Distance to the site's neighbours and change in volume per atom calculated for mercury-doped crystals

The table contains 9 mercury-doped crystals together with their distance to the site's neighbours and change in volume per atom, which were calculated with r2SCAN+D4 in the unnamed plane-wave code.

| crystal | crystal structure | defect | mean distance to neighbours (Å) | change in volume (%) |
|---|---|---|---|---|
| Ga3InSe4 | P2_1/m | Hg-doped, cell of 32 atoms | 2.6250 | -1.0 |
| RbAu | CsCl type | Hg-doped, cell of 32 atoms | 3.6601 | 0.7 |
| Al4Ga2As3P3 | P3m1 | Hg-doped, cell of 48 atoms | 2.5219 | 0.8 |
| Al2Cu | Cmcm | Hg-doped, cell of 36 atoms | 2.7894 | 1.2 |
| InAgO2 | R-3m | Hg-doped, cell of 28 atoms | 2.3344 | 1.2 |
| ZnCN2 | I-42d | Hg-doped, cell of 48 atoms | 2.2657 | 2.1 |
| LaAlO3 | R-3c | Hg-doped, cell of 70 atoms | 2.1442 | 3.0 |
| AlAgO2 | R-3m | Hg-doped, cell of 28 atoms | 2.2245 | 5.5 |
| Li2O | antifluorite | Hg-doped, cell of 48 atoms | 2.3510 | 6.6 |

The distance to the site's neighbours ranged from 2.1442 Å for Hg-doped LaAlO3 to 3.6601 Å for Hg-doped RbAu. Crystals with a larger distance to the site's neighbours tended to have a smaller change in volume per atom. Hg-doped Li2O and Hg-doped ZnCN2 went against this. With 2.3510 Å, Hg-doped Li2O had a larger distance to the site's neighbours than Hg-doped ZnCN2, which had 2.2657 Å. Even so, the change in volume per atom of Hg-doped Li2O, 6.6 %, was larger than that of Hg-doped ZnCN2, 2.1 %.